For 10 crystals of space group P-3m1 we list here the volume per atom and formation energy, which were obtained from calculations with r2SCAN, carried out in GPAW.

<table>
<tr><th>crystal</th><th>volume per atom (Å³)</th><th>formation energy (eV/atom)</th></tr>
<tr><td>SbAs2Te2S</td><td>24.9</td><td>0.2013</td></tr>
<tr><td>Ti3V3Al2C4</td><td>11.7</td><td>-0.7777</td></tr>
<tr><td>AlInAs2</td><td>20.7</td><td>-0.1827</td></tr>
<tr><td>In4Cu7Pd</td><td>15.0</td><td>-0.0654</td></tr>
<tr><td>Ge3Sn</td><td>25.8</td><td>0.0563</td></tr>
<tr><td>SrGa2H2</td><td>15.8</td><td>-0.4928</td></tr>
<tr><td>Nb4AlRuC2</td><td>14.2</td><td>-0.5396</td></tr>
<tr><td>PtSb2</td><td>23.8</td><td>-0.3497</td></tr>
<tr><td>BaGa3Au2</td><td>22.5</td><td>-0.4564</td></tr>
<tr><td>Nb2RuN3</td><td>10.3</td><td>-0.5779</td></tr>
</table>

The formation energy broadly follows the volume per atom, so that crystals whose volume per atom is larger tend to have a formation energy that is higher too. A departure from this tendency is seen for BaGa3Au2 and In4Cu7Pd. Of the two, BaGa3Au2 has the larger volume per atom, 22.5 Å³ compared with 15.0 Å³, whereas its formation energy, -0.4564 eV/atom, is lower than the -0.0654 eV/atom of In4Cu7Pd. The formation energies range from -0.7777 eV/atom for Ti3V3Al2C4 up to 0.2013 eV/atom for SbAs2Te2S.